Calculated lattice parameter b and Poisson's ratio for crystals of space group I2_12_12_1

For 9 crystals of space group I2_12_12_1, I calculated the lattice parameter b and Poisson's ratio with r2SCAN in the unnamed code, and the results are in the table below.

| crystal | b (Å) | Poisson's ratio |
|---|---|---|
| CdAsP | 7.63 | 0.2751 |
| MgSiSbAs | 6.22 | 0.2903 |
| ZnSiSbAs | 5.86 | 0.2442 |
| SbNO | 5.83 | 0.2908 |
| ZnGeSbP | 5.81 | 0.2443 |
| GaInAsP | 5.79 | 0.2594 |
| AlGaAsP | 5.57 | 0.2444 |
| AsNO | 5.08 | 0.2278 |
| PNO | 4.77 | 0.1164 |

Where the lattice parameter b is larger, the Poisson's ratio tends to be higher too. Compare ZnSiSbAs with GaInAsP. The lattice parameter b of ZnSiSbAs is larger (5.86 Å against 5.79 Å), and still its Poisson's ratio of 0.2442 is lower than that of GaInAsP, which is 0.2594. A mean Poisson's ratio of 0.2117 holds for the 3 crystals that contain oxygen, compared with 0.2596 for the others. With one element moving down its group, as in PNO 0.1164, AsNO 0.2278, SbNO 0.2908, the Poisson's ratio rises throughout. The highest Poisson's ratio belongs to SbNO (0.2908), while PNO has the lowest (0.1164).